Crystals that contain palladium: calculated density of states near the Fermi level, net spin moment per atom and Fermi velocity

The density of states near the Fermi level, net spin moment per atom and Fermi velocity of 12 crystals that contain palladium were calculated with PBEsol, using SIESTA 5.4.2, and are collected in the table. Unlike the other quantities, the mean atomic mass is obtained from the formula rather than from the calculations.

| crystal | structure | DOS within 0.2 eV of the Fermi level (states/eV per atom) | net moment per atom (μB) | mean Fermi velocity (×10⁵ m/s) | mean atomic mass (u) |
|---|---|---|---|---|---|
| Co2PdPt | C2/m | 1.07 | 1.079 | 3.16 | 105 |
| Co2PdPt | Pmmm | 1.18 | 1.109 | 3.05 | 105 |
| Ni2PdPt | C2/m | 1.50 | 0.513 | 2.56 | 105 |
| NiPd | WC type | 1.94 | 0.520 | 2.18 | 83 |
| FePd | CsCl type | 1.47 | 1.710 | 2.68 | 81 |
| FePd | P4/mmm | 0.65 | 1.637 | 4.68 | 81 |
| Co3Pd | Imm2 | 0.90 | 1.373 | 3.34 | 71 |
| Ni3Pd | Fm-3m | 1.70 | 0.497 | 2.24 | 71 |
| FeCoNiPd | Pmmm | 0.75 | 1.388 | 3.21 | 70 |
| Fe2CoPd | P4/mmm | 0.70 | 1.912 | 3.42 | 69 |
| Fe2NiPd | P3m1 | 0.95 | 1.586 | 2.97 | 69 |
| MnFeNiPd | P4mm | 0.70 | 1.889 | 3.52 | 69 |

The data show a tendency for the density of states near the Fermi level to be lower in crystals whose net spin moment per atom is larger. FePd (CsCl type) and Co3Pd run counter to this trend. The net spin moment per atom is 1.710 μB for FePd (CsCl type) and 1.373 μB for Co3Pd, whereas the density of states near the Fermi level is 1.47 states/eV per atom and 0.90 states/eV per atom, so that the density of states near the Fermi level of FePd (CsCl type) is higher despite its larger net spin moment per atom. With 1.912 μB, Fe2CoPd shows the largest net spin moment per atom of the crystals listed, whereas Ni3Pd shows the smallest net spin moment per atom, 0.497 μB.